Below are 12 barium-doped crystals with their distance to the site's neighbours and change in volume per atom. The values come from calculations with MACE-MPA-0, run in MACE 0.3.16.

```
crystal    crystal structure                      defect  mean distance to neighbours (Å)  change in volume (%)
ScN                rock salt  Ba-doped, cell of 32 atoms                             2.50                   6.2
LaYScAlO6                 R3  Ba-doped, cell of 40 atoms                             2.56                   2.0
La4Y2O9                 P3m1  Ba-doped, cell of 45 atoms                             2.58                   1.8
Rb3CuO2               P2_1/c  Ba-doped, cell of 24 atoms                             2.63                   1.0
PbF2                fluorite  Ba-doped, cell of 24 atoms                             2.68                   2.1
SrCaO4                    C2  Ba-doped, cell of 54 atoms                             2.69                   2.0
Sr2HfO4                 Pbam  Ba-doped, cell of 28 atoms                             2.70                   1.9
SrTiO3      cubic perovskite  Ba-doped, cell of 40 atoms                             2.83                   0.9
CsRbH2                P4/mmm  Ba-doped, cell of 32 atoms                             2.88                  -4.9
KNbSO2                  P4mm  Ba-doped, cell of 30 atoms                             2.99                   0.4
LaSb               rock salt  Ba-doped, cell of 32 atoms                             3.41                   1.6
CsMgCl3             P6_3/mmc  Ba-doped, cell of 30 atoms                             3.62                  -4.5
```

A larger distance to the site's neighbours goes with a smaller change in volume per atom in most cases here. Compare Ba-doped Sr2HfO4 and Ba-doped Rb3CuO2. The distance to the site's neighbours is larger for Ba-doped Sr2HfO4 (2.70 Å) than for Ba-doped Rb3CuO2 (2.63 Å). The change in volume per atom is larger for Ba-doped Sr2HfO4 (1.9 %) than for Ba-doped Rb3CuO2 (1.0 %). The distance to the site's neighbours is largest for Ba-doped CsMgCl3 (3.62 Å) and smallest for Ba-doped ScN (2.50 Å).